# Films with (11-20) faces that contain oxygen: mean nearest-neighbour distance and surface energy

The table lists 16 films with (11-20) faces that contain oxygen with their mean nearest-neighbour distance and surface energy. I calculated all values with SevenNet-l3i5 in SevenNet 0.13.0.

| crystal | crystal structure | film | mean nearest-neighbour distance (Å) | surface energy (J/m²) |
|---|---|---|---|---|
| Cs2O(11-20) | R-3m | 10.7 Å | 2.6891 | 0.228 |
| SrCa3O4(11-20) | R-3m | 5.2 Å | 2.3709 | 1.485 |
| KScO2(11-20) | R-3m | 8.0 Å | 2.2215 | 0.910 |
| LaLuO3(11-20) | P3m1 | 7.5 Å | 2.1775 | 0.880 |
| Mg3SeO2(11-20) | P-3m1 | 6.6 Å | 2.0962 | 0.364 |
| Ti2O(11-20) | CdI2 type | 7.4 Å | 2.0481 | 1.402 |
| CoPtSeO(11-20) | R3m | 7.9 Å | 2.0243 | 0.168 |
| Ga2CO(11-20) | R3m | 6.6 Å | 1.9351 | 1.158 |
| LaCuO2(11-20) | R-3m | 5.7 Å | 1.9317 | 0.771 |
| MgAlInO4(11-20) | R3m | 8.3 Å | 1.9278 | 1.135 |
| LiNbO3(11-20) | R3c | 10.3 Å | 1.9041 | 0.905 |
| MgGeO3(11-20) | R-3 | 9.9 Å | 1.8964 | 1.305 |
| Al2CO(11-20) | R3m | 6.5 Å | 1.8654 | 1.347 |
| GaCuO2(11-20) | P6_3/mmc | 6.0 Å | 1.8642 | 0.766 |
| KCaCO3F(11-20) | P-6m2 | 10.3 Å | 1.7867 | 0.422 |
| ZnBeO2(11-20) | P3m1 | 5.9 Å | 1.6530 | 0.464 |

Sorting by mean nearest-neighbour distance does not bring the surface energy into any recognisable order.